Calculations with BLYP in Quantum ESPRESSO 7.5 supplied the density of states near the Fermi level and Fermi velocity for the 9 crystals of space group P4/mmm listed here. All structures entered the calculations already relaxed, the relaxation having been done with PBEsol. The mean atomic mass in the table is not a result of the calculations. It follows directly from the chemical formula.

| crystal | DOS within 0.2 eV of the Fermi level (states/eV per atom) | mean atomic mass (u) | mean Fermi velocity (×10⁵ m/s) |
|---|---|---|---|
| NiRu | 1.3 | 80 | 3.874 |
| FePd | 0.6 | 81 | 4.781 |
| FePt | 0.6 | 125 | 5.293 |
| FeNi | 0.6 | 57 | 4.729 |
| NbMo3 | 0.5 | 95 | 6.987 |
| CoNiSi2 | 0.5 | 43 | 4.242 |
| ZrNbN2 | 0.5 | 53 | 7.978 |
| NbW3 | 0.4 | 161 | 8.129 |
| ZrHfN2 | 0.3 | 74 | 10.334 |

The highest Fermi velocity in the table belongs to ZrHfN2 (10.334 ×10⁵ m/s), the lowest to NiRu (3.874 ×10⁵ m/s). A higher density of states near the Fermi level usually goes along with a lower Fermi velocity, although the pattern is not strict. The tendency does not hold everywhere. For FePt, the density of states near the Fermi level is 0.6 states/eV per atom, above the 0.5 states/eV per atom of CoNiSi2, but the Fermi velocity of FePt, 5.293 ×10⁵ m/s, is higher than that of CoNiSi2, 4.242 ×10⁵ m/s.